### Films that contain indium: electron affinity, ionisation energy and minimum direct gap

Below are 7 films that contain indium. For each one, the table gives electron affinity, ionisation energy and minimum direct gap. The values come from HSEsol calculations in the unnamed plane-wave code. The structures used here come from an earlier relaxation with r2SCAN.

```
crystal            crystal structure    film  electron affinity (eV)  ionisation energy (eV)  minimum direct gap (eV)
GaIn3Te4(100)                  I-42m  12.4 Å                    4.72                     5.4                      0.6
AlInBiAs(11-20)                  R3m  20.1 Å                    4.23                     4.8                      0.6
AlGaIn4As6(010)                   Cm  18.9 Å                    4.10                     5.2                      1.1
In4CdSb4S(11-20)                 R3m   4.5 Å                    3.56                     5.3                      2.0
In5Sb2AsP2(11-20)                R3m   4.4 Å                    3.47                     5.5                      2.2
Y2GaInN4(11-20)                 R-3m   6.7 Å                    2.52                     4.1                      1.6
Sc4AlInN6(010)                  C2/m   9.4 Å                    2.03                     4.0                      2.0
```

The mean minimum direct gap is 1.1 eV for the 3 crystals that contain gallium, and 1.7 eV for the others. Sort the crystals by minimum direct gap. The electron affinity then mostly falls along the list. So a larger minimum direct gap tends to go with a smaller electron affinity. In4CdSb4S(11-20) and Y2GaInN4(11-20) are one exception. The minimum direct gap of In4CdSb4S(11-20) is larger (2.0 eV against 1.6 eV). But its electron affinity is larger (3.56 eV against 2.52 eV).